Films that contain silicon: ionisation energy and band gap

Calculated with PBE in CP2K, the ionisation energy and band gap of 9 films that contain silicon are summarized in the following table. Prior to these calculations, all structures were relaxed with PBEsol.

```
crystal,crystal structure,film,ionisation energy (eV),band gap (eV)
HfSiO4(010),Cmmm,16.3 Å,7.26,1.4
SiGeO4(001),C2,12.7 Å,8.14,2.9
Si3Sn(11-20),P3m1,"4.0 Å, H-capped",5.55,2.8
SiGe3Sn2(100),Imm2,"4.2 Å, H-capped",4.80,1.1
Si3Ge(100),C2/m,"12.7 Å, H-capped",4.70,1.0
SiC(10-10),wurtzite,"10.7 Å, H-capped",4.96,2.8
CaLi4MgSi2(11-20),R3m,6.7 Å,3.51,0.2
Si2GeC(100),Pmn2_1,8.5 Å,4.90,0.4
SiGe(010),Cm,"3.9 Å, H-capped",5.06,2.1
```

- Across the table, band gap and ionisation energy broadly rise together.
- Exceptions do occur. SiC(10-10) has a larger band gap than HfSiO4(010) (2.8 eV against 1.4 eV), yet its ionisation energy is lower (4.96 eV against 7.26 eV).
- The band gap ranges from 0.2 eV for CaLi4MgSi2(11-20) to 2.9 eV for SiGeO4(001).